### Computed distance to the site's neighbours and change in volume per atom for point defects in crystals that contain nitrogen

The table below lists the distance to the site's neighbours and change in volume per atom of 10 point defects in crystals that contain nitrogen, all calculated with SevenNet-l3i5 in SevenNet.

| crystal | crystal structure | defect | mean distance to neighbours (Å) | change in volume (%) |
|---|---|---|---|---|
| Si5GeN8 | Pm | 12.5% C | 1.8156 | 2.874 |
| Si3N4 | P6_3/m | 6.25% O | 1.8210 | 0.211 |
| Ti2N2O | Cmc2_1 | F-doped, cell of 30 atoms | 1.9807 | 0.383 |
| Ti2N | rutile | 25% V | 2.0018 | -4.023 |
| ScN | zinc blende | 3.7% Mg | 2.1494 | -0.434 |
| InN | zinc blende | C-doped, cell of 32 atoms | 2.1669 | 0.338 |
| Zr2Hf3N5 | R-3m | Ti-doped, cell of 30 atoms | 2.2334 | -1.346 |
| TaN | NiAs type | F-doped, −1.5% biaxial strain in the (0001) plane, cell of 36 atoms | 2.2955 | 0.801 |
| Hf6CN3 | Pm | 16.7% Zr | 2.3201 | 0.664 |
| In2AsN | Pmn2_1 | 25% S, +2.4% biaxial strain in the (001) plane | 2.6557 | -0.670 |

The change in volume per atom does not follow the distance to the site's neighbours in any recognisable way here. F-doped Ti2N2O and Ti2N with 25% V have nearly the same distance to the site's neighbours (1.9807 Å and 2.0018 Å), but clearly different values of change in volume per atom, 0.383 % and -4.023 %. Of the crystals listed, Si5GeN8 with 12.5% C has the largest change in volume per atom, 2.874 %, and Ti2N with 25% V the smallest, -4.023 %.